We calculated maximum gap near the Fermi level and maximum atomic spin moment for 8 point defects in crystals that contain indium with WC in SIESTA, and the results are collected in the table below. The crystal structures had been relaxed beforehand with PBE.

| crystal | crystal structure | defect | max. gap near the Fermi level (eV) | max. spin moment of an atom (μB) |
|---|---|---|---|---|
| Y2InN3 | Immm | Y vacancy, cell of 29 atoms | 1.420 | 0.26 |
| AlInCu2O4 | Pnnm | In vacancy, cell of 31 atoms | 0.676 | 0.35 |
| GaIn3O6 | R3 | Ga vacancy, cell of 39 atoms | 1.012 | 0.39 |
| Al3InO6 | R3 | In vacancy, cell of 39 atoms | 3.284 | 0.53 |
| Sc3InO6 | R3 | In vacancy, cell of 39 atoms | 3.315 | 0.56 |
| Al2Ga3InN6 | P3m1 | N interstitial, cell of 37 atoms | 0.422 | 0.58 |
| InAlN2 | P3m1 | Al vacancy, cell of 35 atoms | 0.581 | 0.59 |
| CrInH2O4 | Pm | Hg-doped, cell of 32 atoms | 1.169 | 2.64 |

Of all the crystals listed, Hg-doped CrInH2O4 has the largest maximum atomic spin moment (2.64 μB) and the Y vacancy in Y2InN3 the smallest (0.26 μB). There is no obvious pattern connecting maximum atomic spin moment with maximum gap near the Fermi level in the table.